# Status of the formation energy, volume per atom and density calculations for crystals that contain zinc

This report covers 13 crystals that contain zinc. For each of them I calculated the formation energy, volume per atom and density with PBEsol in Quantum ESPRESSO, and the table gives the values.

| crystal | structure | formation energy (eV/atom) | volume per atom (Å³) | density (g/cm³) |
|---|---|---|---|---|
| MgZnCd2Te4 | P222_1 | -0.480 | 32.4 | 5.3 |
| Zn4TeS3 | P3m1 | -0.655 | 21.2 | 4.7 |
| ZnCl2 | Pna2_1 | -1.177 | 25.1 | 3.0 |
| Zn2CdHgTe4 | R3m | -0.296 | 31.2 | 6.4 |
| MgZnO2 | F-43m | -2.061 | 11.8 | 4.3 |
| Ca2Zn2SO3 | Pmm2 | -1.812 | 13.7 | 4.4 |
| NaZn4As3 | P4/mmm | -0.176 | 20.1 | 5.3 |
| ZnCd3Se4 | Pmm2 | -0.575 | 26.6 | 5.6 |
| Mg3ZnSe4 | Cmmm | -1.031 | 19.7 | 4.8 |
| SrZnSO | Cmcm | -1.847 | 17.1 | 4.9 |
| Zn4OsN4 | P-43m | 0.458 | 12.5 | 7.5 |
| MgZn3HgS5 | R3m | -0.788 | 21.0 | 4.6 |
| Mg2ZnCdO4 | Pm | -1.938 | 12.9 | 4.7 |

Zn4OsN4 comes out with the highest density in the table, 7.5 g/cm³, while the lowest density, 3.0 g/cm³, belongs to ZnCl2. On the whole, a higher formation energy is mostly found in the crystals whose density is higher. The trend fails for SrZnSO and MgZn3HgS5. SrZnSO leads in density, 4.9 g/cm³ to 4.6 g/cm³, and yet its formation energy of -1.847 eV/atom is lower than the -0.788 eV/atom of MgZn3HgS5.